For 11 crystals that contain indium, the volume per atom and density were calculated with PET-MAD-S 1.6 using UPET, and the table gives the results.

```
crystal	volume per atom (Å³)	density (g/cm³)
ScInGeTe4 (Cmme)	30.33	5.81
In2SbAs (P4/mmm)	25.64	6.90
InCuSe2 (Pmn2_1)	24.64	5.67
Ga2InAsP2 (Imm2)	22.81	4.75
GaInGeS4 (I-4m2)	20.17	4.53
InNiAu2Sn (P3m1)	19.77	11.53
InAg3 (Pmm2)	18.50	9.84
Ti4AlInC2 (P-6m2)	14.44	5.14
Zn3GaInO6 (R3m)	11.74	6.13
ScGaInN3 (I4mm)	11.19	6.71
YAl3In2N6 (P3m1)	10.73	6.24
```

ScInGeTe4 has the largest volume per atom, 30.33 Å³, while YAl3In2N6 has the smallest, 10.73 Å³. The density and the volume per atom vary here without an evident connection. Mean atomic mass in u, divided by volume per atom in Å³ and multiplied by 1.6605, gives the density in g/cm³.